### Table of mean nearest-neighbour distance, transverse speed of sound, electronic permittivity and shear modulus for crystals of space group Pm

Listed here are the mean nearest-neighbour distance, transverse speed of sound, electronic permittivity and shear modulus of 11 crystals of space group Pm. All values were obtained from PBE calculations run in VASP.

```json
[
  {"crystal": "Al2GaInN4", "mean nearest-neighbour distance (Å)": 1.94, "transverse speed of sound (km/s)": 4.289, "electronic relative permittivity": 5.70, "shear modulus (GPa)": 93},
  {"crystal": "Al2AsP", "mean nearest-neighbour distance (Å)": 2.41, "transverse speed of sound (km/s)": 3.802, "electronic relative permittivity": 8.80, "shear modulus (GPa)": 43},
  {"crystal": "SrPbS2O6", "mean nearest-neighbour distance (Å)": 1.77, "transverse speed of sound (km/s)": 2.156, "electronic relative permittivity": 3.70, "shear modulus (GPa)": 23},
  {"crystal": "Al2Ga3InP6", "mean nearest-neighbour distance (Å)": 2.40, "transverse speed of sound (km/s)": 3.563, "electronic relative permittivity": 9.84, "shear modulus (GPa)": 46},
  {"crystal": "Si7SnC8", "mean nearest-neighbour distance (Å)": 1.90, "transverse speed of sound (km/s)": 6.530, "electronic relative permittivity": 7.50, "shear modulus (GPa)": 163},
  {"crystal": "AlGaB2N4", "mean nearest-neighbour distance (Å)": 1.65, "transverse speed of sound (km/s)": 5.557, "electronic relative permittivity": 5.20, "shear modulus (GPa)": 131},
  {"crystal": "ScAl2GaN4", "mean nearest-neighbour distance (Å)": 1.93, "transverse speed of sound (km/s)": 4.554, "electronic relative permittivity": 5.55, "shear modulus (GPa)": 81},
  {"crystal": "TaSbO5", "mean nearest-neighbour distance (Å)": 1.94, "transverse speed of sound (km/s)": 3.172, "electronic relative permittivity": 4.74, "shear modulus (GPa)": 65},
  {"crystal": "La2YScO6", "mean nearest-neighbour distance (Å)": 2.16, "transverse speed of sound (km/s)": 2.525, "electronic relative permittivity": 4.13, "shear modulus (GPa)": 32},
  {"crystal": "YGaH2O4", "mean nearest-neighbour distance (Å)": 1.44, "transverse speed of sound (km/s)": 2.964, "electronic relative permittivity": 3.87, "shear modulus (GPa)": 41},
  {"crystal": "Si3Ge2SnN8", "mean nearest-neighbour distance (Å)": 1.79, "transverse speed of sound (km/s)": 4.235, "electronic relative permittivity": 5.00, "shear modulus (GPa)": 80}
]
```

- The highest shear modulus in the table is found for Si7SnC8 (163 GPa), and the lowest shear modulus for SrPbS2O6 (23 GPa).
- Where a crystal has a higher shear modulus than another, its transverse speed of sound is in most cases higher as well.
- A counterexample is given by TaSbO5 and Al2AsP. Although TaSbO5 has the higher shear modulus (65 GPa against 43 GPa), a lower transverse speed of sound is obtained for it (3.172 km/s against 3.802 km/s).

Calculations of this kind do not show whether all of these crystals can actually be made, and some of them exist only on paper.